Calculated minimum optical phonon frequency and maximum zone-centre phonon frequency without LO shift of crystals of space group R3m

Each row of the table is one of 8 crystals of space group R3m, and the columns give its minimum optical phonon frequency and maximum zone-centre phonon frequency without LO shift. The numbers were calculated in tblite with GFN1-xTB.

| crystal | min. optical phonon at Γ (cm⁻¹) | max. phonon at Γ, no LO shift (cm⁻¹) |
|---|---|---|
| CuAgCl2 | 40.8 | 260 |
| GaAlAs2 | 44.0 | 323 |
| AlGa4SbAs4 | 24.8 | 323 |
| Ga4SbAsP4 | -36.4 | 340 |
| Si2GeSn | 41.6 | 380 |
| Si2Sn3 | 18.0 | 480 |
| Si3GeSn | 31.8 | 506 |
| InB3P4 | 32.7 | 781 |

Of the crystals listed, InB3P4 has the highest maximum zone-centre phonon frequency without LO shift (781 cm⁻¹) and CuAgCl2 the lowest (260 cm⁻¹). Within this set, there is no clear link between minimum optical phonon frequency and maximum zone-centre phonon frequency without LO shift. Of the crystals in the table, 3 contain arsenic. Their maximum zone-centre phonon frequency without LO shift averages 329 cm⁻¹, while the other crystals average 481 cm⁻¹. In the phonon table, a negative frequency stands for an imaginary one. If you see such a value, the structure is not stable in the form given here.